The data set covers 9 crystals that contain antimony. For each of them the table gives the elastic constant C12 and estimated Vickers hardness, calculated with LDA in SIESTA 5.4.2.

| crystal | structure | C12 (GPa) | estimated Vickers hardness (GPa) |
|---|---|---|---|
| In4Sb3P | P-43m | 40.70 | 3.4 |
| Al2InSb3 | I-4m2 | 24.35 | 4.2 |
| Al2SbAs | P-4m2 | 26.40 | 5.3 |
| GaInSb2 | P3m1 | 34.84 | 3.8 |
| Ga2SbAs | P-4m2 | 24.48 | 5.5 |
| InAlSb2 | P3m1 | 34.63 | 4.0 |
| B2SbAs | P-4m2 | 21.20 | 15.6 |
| Ga2InSb3 | P3m1 | 32.96 | 3.9 |
| GaInSb2 | R3m | 32.93 | 3.8 |

I see a tendency for crystals with a higher estimated Vickers hardness to have a lower elastic constant C12, with some exceptions. Against this tendency, the elastic constant C12 of InAlSb2 (34.63 GPa) is higher than that of GaInSb2 (R3m) (32.93 GPa), although InAlSb2 has a higher estimated Vickers hardness (4.0 GPa against 3.8 GPa). The estimated Vickers hardness goes up and down along B2SbAs 15.6 GPa, Al2SbAs 5.3 GPa, Ga2SbAs 5.5 GPa, although only one element changes, down a group.